The table holds 12 point defects in crystals that contain oxygen. It lists their gap between filled and empty levels and maximum atomic spin moment. GPAW was used to compute these with PBE. The geometry of each crystal was first relaxed with PBEsol.

| crystal | crystal structure | defect | gap between filled and empty levels (eV) | max. spin moment of an atom (μB) |
|---|---|---|---|---|
| Li7TaO6 | R3 | 16.7% N | 0.6 | 0.261 |
| GeO2 | P3_121 | H-doped, cell of 27 atoms | 0.4 | 0.163 |
| AlFeBi2O6 | R3 | Fe vacancy, cell of 39 atoms | 0.2 | 3.085 |
| GeSnO4 | P-42_1m | Ge vacancy, cell of 23 atoms | 0.0 | 0.393 |
| SrTiO3 | I4/mcm | 16.7% Br | 0.0 | 0.379 |
| TaInO4 | P2/c | In-on-Ta antisite, cell of 24 atoms | 0.0 | 0.237 |
| ScBO3 | R-3c | 25% Sn | 0.0 | 0.275 |
| BaTiO3 | R3m | 16.7% N | 0.0 | 0.282 |
| Ga3InO6 | R3 | 16.7% Zn | 0.0 | 0.102 |
| AlGa2InO6 | R3 | Ga vacancy (site 2 of 2), cell of 39 atoms | 0.0 | 0.240 |
| Mg2ZnO3 | P-3m1 | Zn vacancy, +3% biaxial strain in the (0001) plane, cell of 23 atoms | 0.0 | 0.132 |
| W3MoO12 | P4 | 8.33% N | 0.0 | 0.215 |

Knowing the maximum atomic spin moment does not help to predict the gap between filled and empty levels for these crystals. Of all crystals here, the Fe vacancy in AlFeBi2O6 has the largest maximum atomic spin moment. Its value is 3.085 μB. The smallest maximum atomic spin moment is that of Ga3InO6 with 16.7% Zn, at 0.102 μB.